**Calculated band gaps of crystals that contain hafnium**

The table lists the band gaps of 10 crystals that contain hafnium, as calculated with PBE in GPAW. All structures had been relaxed beforehand, with PBE+D3(BJ). The mean atomic mass is derived from the formula of each crystal rather than calculated.

```json
[
  {"crystal": "ZrHf2S6 (R-3)", "band gap (eV)": 0.769, "mean atomic mass (u)": 71.17},
  {"crystal": "HfSn3Se4S4 (Pm)", "band gap (eV)": 0.253, "mean atomic mass (u)": 81.56},
  {"crystal": "HfSnSe3S (P3m1)", "band gap (eV)": 0.181, "mean atomic mass (u)": 94.36},
  {"crystal": "Hf4TeSe6S (P3m1)", "band gap (eV)": 0.167, "mean atomic mass (u)": 112.29},
  {"crystal": "HfTiS4 (P-3m1)", "band gap (eV)": 0.160, "mean atomic mass (u)": 59.10},
  {"crystal": "HfSiSe (P4/nmm)", "band gap (eV)": 0.000, "mean atomic mass (u)": 95.18},
  {"crystal": "HfSnSe2S2 (Pm)", "band gap (eV)": 0.000, "mean atomic mass (u)": 86.54},
  {"crystal": "HfTiSe3S (P3m1)", "band gap (eV)": 0.000, "mean atomic mass (u)": 82.56},
  {"crystal": "HfNb2SnS8 (P3m1)", "band gap (eV)": 0.000, "mean atomic mass (u)": 61.62},
  {"crystal": "HfSn3Se8 (P2/m)", "band gap (eV)": 0.000, "mean atomic mass (u)": 97.20}
]
```

In this table, mean atomic mass and band gap do not appear to be related in any clear way. A mean band gap of 0.086 eV is found for the 7 crystals that contain selenium, compared with 0.310 eV for the rest.

The band gaps given here were calculated with PBE, which usually yields smaller values than measurement.